# Table of c-axis phonon-limited resistivity at 300 K, longitudinal speed of sound and electron–phonon coupling constant for crystals of space group P3m1 that contain carbon

Below are the c-axis phonon-limited resistivity at 300 K, longitudinal speed of sound and electron–phonon coupling constant of 16 crystals of space group P3m1 that contain carbon. None of these numbers are measured. They come from PBEsol calculations done in the unnamed code.

```
crystal     c-axis phonon-limited resistivity at 300 K (μΩ cm)  longitudinal speed of sound (km/s)  electron–phonon coupling λ
TaWC                                                       9.0                                5.73                       0.326
Ta3VC2                                                    24.6                                5.80                       0.165
TaMoCO                                                   182.9                                5.87                       1.385
ZrTa3Al2C2                                                62.3                                5.91                       0.299
Ta2NbVC2                                                  29.4                                6.05                       0.172
TaNb2WC2                                                  18.9                                6.10                       0.369
HfMo2SiC4                                                358.2                                6.11                       0.884
HfMoPC                                                   282.0                                6.28                       0.452
ZrHf2CN2                                                  14.8                                6.65                       0.617
Hf2NbC2N                                                  45.0                                6.76                       0.768
Hf2TiC2N                                                  18.0                                6.91                       0.332
Ta3VCN3                                                  154.1                                6.98                       0.270
ZrNb3Al2C2                                                68.3                                7.20                       0.370
HfTi2CN2                                                  20.6                                7.91                       0.621
TaV2CN2                                                  128.4                                8.07                       0.277
Nb3VCN3                                                   59.6                                8.70                       0.256
```

I could not see any consistent connection between the longitudinal speeds of sound and the c-axis phonon-limited resistivities at 300 K in this set. Ta2NbVC2 and HfMo2SiC4 almost match in longitudinal speed of sound (6.05 km/s, 6.11 km/s), and still the c-axis phonon-limited resistivity at 300 K separates them clearly (29.4 μΩ cm, 358.2 μΩ cm). The mean longitudinal speed of sound is 7.43 km/s for the 7 crystals that contain nitrogen and 6.12 km/s for all the others. The highest longitudinal speed of sound in the table belongs to Nb3VCN3 (8.70 km/s), and the lowest to TaWC (5.73 km/s). Some of these crystals exist only on paper, and calculations like these do not show whether all of them can be made.